The table lists the effective electron mass, band gap and effective hole mass of 7 crystals with the rock-salt structure, calculated with PBE in FLEUR MaX-R8.1. The geometries were not optimised in these runs but taken from relaxations performed with r2SCAN. The values of mean atomic mass derive from the composition, not from the calculations.

| crystal | electron mass (mₑ) | band gap (eV) | mean atomic mass (u) | hole mass (mₑ) |
|---|---|---|---|---|
| KCl | 0.45 | 5.19 | 37.27 | 1.7 |
| RbBr | 0.38 | 4.29 | 82.69 | 1.5 |
| KBr | 0.38 | 4.43 | 59.50 | 1.4 |
| LiBr | 0.35 | 5.04 | 43.42 | 1.1 |
| NaBr | 0.32 | 4.22 | 51.45 | 1.0 |
| TlCl | 0.35 | 2.41 | 119.91 | 0.5 |
| PbTe | 0.13 | 0.80 | 167.40 | 0.1 |

The table shows mean atomic mass and band gap moving in opposite directions: where the mean atomic mass is higher, the band gap is mostly smaller. The tendency does not hold for RbBr and NaBr. Although RbBr has a higher mean atomic mass (82.69 u, against 51.45 u for NaBr), its band gap of 4.29 eV is larger than the 4.22 eV of NaBr. In terms of band gap, KCl (5.19 eV) and PbTe (0.80 eV) mark the two ends of the range.